The table below lists surface energy and density of states near the Fermi level for 6 films with (001) faces, all calculated with RPBE in SIESTA.

| crystal | crystal structure | film | surface energy (J/m²) | DOS within 0.2 eV of the Fermi level (states/eV per atom) |
|---|---|---|---|---|
| Ti2N(001) | rutile | 4.6 Å | 2.51 | 1.084 |
| Ti7C2N5(001) | C2/m | 13.2 Å | 2.02 | 0.355 |
| NiSi(001) | Pmmn | 9.4 Å | 1.82 | 0.509 |
| ZrN(001) | rock salt | 9.2 Å | 1.36 | 0.429 |
| TiNiSi2(001) | Pmmn | 9.7 Å | 1.12 | 0.708 |
| VO2(001) | P4_2/mnm | 7.1 Å | 1.11 | 0.440 |

The density of states near the Fermi level runs from 0.355 states/eV per atom for Ti7C2N5(001) up to 1.084 states/eV per atom for Ti2N(001). In this table, the surface energy and the density of states near the Fermi level show no clear relation to each other. A mean density of states near the Fermi level of 0.716 states/eV per atom holds for the 3 crystals that contain titanium, while the rest average 0.459 states/eV per atom.